### Crystals that contain oxygen: maximum zone-centre phonon frequencies without LO shift

The table lists the maximum zone-centre phonon frequencies without LO shift of 17 crystals that contain oxygen, calculated with r2SCAN+D3(BJ) in the unnamed code. The mean atomic mass is fixed by the formula and is not an output of the calculations.

```
crystal           structure  max. phonon at Γ, no LO shift (cm⁻¹)  mean atomic mass (u)
LiHO                 P4/nmm                                  3856                   8.0
H4CN2O              P-42_1m                                  3601                   7.5
H9C12S2NO            P2_1/c                                  3267                   9.9
V2O5                 P2_1/m                                  1103                  26.0
HfTiO6                   Pm                                   998                  40.3
SiGeO4               I4_1/a                                   902                  27.5
Sc2ReO5                P4/n                                   828                  44.5
TaBr3O                 C2/m                                   826                  87.3
TiO2               P4_2/mnm                                   821                  26.6
CdTiO3                  R3c                                   800                  41.7
MgAl2O4              spinel                                   778                  20.3
Lu2O3                  Ia-3                                   621                  79.6
TaO2              CdI2 type                                   598                  71.0
TaAgO3     cubic perovskite                                   565                  67.4
BiBrO                  Pnma                                   496                 101.6
SrO               rock salt                                   221                  51.8
CeTeO          half-Heusler                                   188                  94.6
```

The maximum zone-centre phonon frequency without LO shift ranges from 188 cm⁻¹ for CeTeO to 3856 cm⁻¹ for LiHO. The mean atomic mass tends to fall as the maximum zone-centre phonon frequency without LO shift rises. The tendency does not hold for HfTiO6 and MgAl2O4. Although HfTiO6 has the higher maximum zone-centre phonon frequency without LO shift of the two (998 cm⁻¹, 778 cm⁻¹), its mean atomic mass of 40.3 u is higher than the 20.3 u of MgAl2O4. TaBr3O and SrO are a further exception. TaBr3O has the higher maximum zone-centre phonon frequency without LO shift (826 cm⁻¹ against 221 cm⁻¹), yet its mean atomic mass of 87.3 u is higher than that of SrO, which is 51.8 u. The mean maximum zone-centre phonon frequency without LO shift is 3575 cm⁻¹ over the 3 crystals that contain hydrogen and 696 cm⁻¹ over the remainder. With almost equal maximum zone-centre phonon frequencies without LO shift, 828 cm⁻¹ for Sc2ReO5 and 826 cm⁻¹ for TaBr3O, the two still differ clearly in mean atomic mass (44.5 u, 87.3 u).